Calculated volume per atom and density of crystals of the Cu3Au type

For this exercise, the volume per atom and density of 6 crystals of the Cu3Au type were calculated with SevenNet-l3i5, using SevenNet 0.13.0, and collected in the table below. The mean atomic mass in the table was not a result of the calculations but followed directly from the formula.

| crystal | volume per atom (Å³) | density (g/cm³) | mean atomic mass (u) |
|---|---|---|---|
| Cu3Pt | 12.91 | 12.4 | 96.43 |
| Mn3Ge | 12.21 | 8.1 | 59.36 |
| FePt3 | 14.80 | 18.0 | 160.27 |
| Ag3Pt | 17.27 | 12.5 | 129.67 |
| Au3Pt | 17.34 | 18.8 | 196.50 |
| Pd3Ge | 15.30 | 10.6 | 97.97 |

The largest volume per atom in the table belonged to Au3Pt, at 17.34 Å³, while Mn3Ge had the smallest volume per atom, at 12.21 Å³. Crystals with a larger volume per atom mostly had a higher mean atomic mass as well, though the tendency was not strict. Comparing Ag3Pt with FePt3 gave a counterexample. The volume per atom of Ag3Pt, 17.27 Å³, was larger than that of FePt3, 14.80 Å³, whereas its mean atomic mass, 129.67 u, was lower than the 160.27 u found for FePt3.